I calculated the entropy at 298 K and Debye temperature for 6 crystals of space group Fd-3m with PBEsol, using Quantum ESPRESSO, and list the results below.

\begin{tabular}{lrr}
\hline
crystal & entropy at 298 K (J/(K·mol of atoms)) & elastic Debye temperature (K) \\
\hline
LiAl & 22.8 & 586 \\
LiZn & 28.6 & 367 \\
LiGa & 28.5 & 367 \\
Nb & 34.2 & 307 \\
TaW & 34.8 & 287 \\
HfS2 & 30.1 & 265 \\
\hline
\end{tabular}

I see a general tendency for the entropy at 298 K to decrease as the Debye temperature increases. Nb goes against this. Its Debye temperature is higher than that of HfS2 (307 K against 265 K), yet its entropy at 298 K is higher (34.2 J/(K·mol of atoms) against 30.1 J/(K·mol of atoms)).

Of all entries, LiAl shows the highest Debye temperature (586 K) and HfS2 the lowest (265 K). Among the 3 entries that contain lithium, the Debye temperature averages 440 K. The remaining crystals average 286 K.